Table of minimum direct gaps for crystals of space group R-3m that contain fluorine

The following table gives minimum direct gaps for 11 crystals of space group R-3m that contain fluorine, as calculated by FLEUR MaX-R8.1 at the LDA level. The calculations use structures previously relaxed with PBEsol. Mean atomic mass is derived from the formula, not from the calculations.

\begin{tabular}{lrr}
\hline
crystal & minimum direct gap (eV) & mean atomic mass (u) \\
\hline
BaHgCl2F2 & 2.31 & 74.47 \\
LaOF & 4.16 & 57.97 \\
BaCdCl2F2 & 3.11 & 59.77 \\
BaCaF4 & 6.46 & 42.23 \\
BiOF & 3.04 & 81.33 \\
KNaF2 & 5.84 & 25.02 \\
BaCdF4 & 4.16 & 54.29 \\
InOF & 1.75 & 49.94 \\
SrCdF4 & 4.36 & 46.00 \\
YOF & 4.90 & 41.30 \\
BaZnCl2F2 & 3.21 & 51.93 \\
\hline
\end{tabular}

The data show a general tendency for minimum direct gap to fall as mean atomic mass rises. LaOF departs from the tendency relative to InOF: mean atomic mass 57.97 u against 49.94 u, minimum direct gap 4.16 eV against 1.75 eV. Its minimum direct gap is thus larger although its mean atomic mass is higher. Crystals that contain chlorine (3 entries) have a mean minimum direct gap of 2.88 eV, the others one of 4.33 eV.